For this exercise we calculated the energy above the bulk and ionisation energy of 8 sheets that contain molybdenum with rev-vdW-DF2, using VASP 6.6.1, and collected the results in the table.

| crystal | form | energy above the bulk (J/m²) | ionisation energy (eV) |
|---|---|---|---|
| MoS2 | 5 layers | 0.385 | 5.56 |
| WMoBr4O4 | single layer | 0.112 | 6.98 |
| MoO3 | single layer | 0.278 | 8.68 |
| MoBr2O2 | single layer | 0.201 | 7.00 |
| WMoTeSe3 | 2 layers | 0.375 | 4.79 |
| MoSnO5 | 2 layers | 0.397 | 8.46 |
| MoSe2 | 2 layers | 0.367 | 5.36 |
| MoTe2 | 3 layers | 0.370 | 5.02 |

In this table the ionisation energy and the energy above the bulk show no clear relation to each other. Among the crystals that contain oxygen, 4 in number, the ionisation energy averages 7.78 eV. The other crystals average 5.18 eV. Of the crystals in the table, MoO3 has the highest ionisation energy, 8.68 eV, and WMoTeSe3 has the lowest, 4.79 eV.